We calculate the minimum direct gaps of 9 crystals that contain aluminium with rev-vdW-DF2, running CP2K, and collect the results in this table. A prior relaxation with r2SCAN provides the crystal structures for these calculations. The calculations do not produce the mean atomic mass. We compute it from the formula.

```
crystal    structure  minimum direct gap (eV)  mean atomic mass (u)
Sr2TaAlO6     P4/mmm                     1.77                  47.9
HfZnAl2N4         Pm                     2.52                  44.2
ZrAl2O5         Cmcm                     4.99                  28.1
Al2O3           R-3c                     6.27                  20.4
LaLuAl2O6      P-3m1                     3.73                  46.4
LuScAl2O6     P2_1/c                     3.04                  37.0
YScAl4N6          Cm                     2.68                  27.2
Sr2AlBiO6      Fm-3m                     0.47                  50.7
LuYAl2O6         R32                     5.31                  41.4
```

The data show a tendency for the minimum direct gap to fall as the mean atomic mass rises, so crystals with a higher mean atomic mass mostly show a smaller minimum direct gap. The tendency does not hold for LuYAl2O6 and YScAl4N6. Although LuYAl2O6 has a higher mean atomic mass (41.4 u, against 27.2 u for YScAl4N6), its minimum direct gap of 5.31 eV is larger than the 2.68 eV of YScAl4N6. Al2O3 has the largest minimum direct gap in the table, at 6.27 eV, and Sr2AlBiO6 has the smallest, at 0.47 eV.